For 6 crystals that contain silicon, we calculated the band gaps with PBE+D3(BJ) in PySCF, and the results are gathered in the table below. The crystal structures were not relaxed with the same method. That step had already been done with PBE. The mean atomic mass follows from the formula and does not depend on the calculations.

```
crystal	structure	mean atomic mass (u)	band gap (eV)
Si2GeSnO8	Pm	31.29	1.9
SiS2	I-42d	30.74	3.2
Si5SnC6	R3	27.60	2.5
Si3N4	Fd-3m	20.04	3.3
Si3N4	P6_3/m	20.04	4.2
SiO2	rutile	20.03	4.9
```

There is a general tendency for the mean atomic mass to be lower in crystals whose band gap is larger. Compare SiS2 with Si5SnC6. Although the band gap of SiS2 (3.2 eV) is larger than that of Si5SnC6 (2.5 eV), the mean atomic mass of SiS2 (30.74 u) is higher than that of Si5SnC6 (27.60 u). For the band gap, the two extremes are SiO2, at 4.9 eV, and Si2GeSnO8, at 1.9 eV.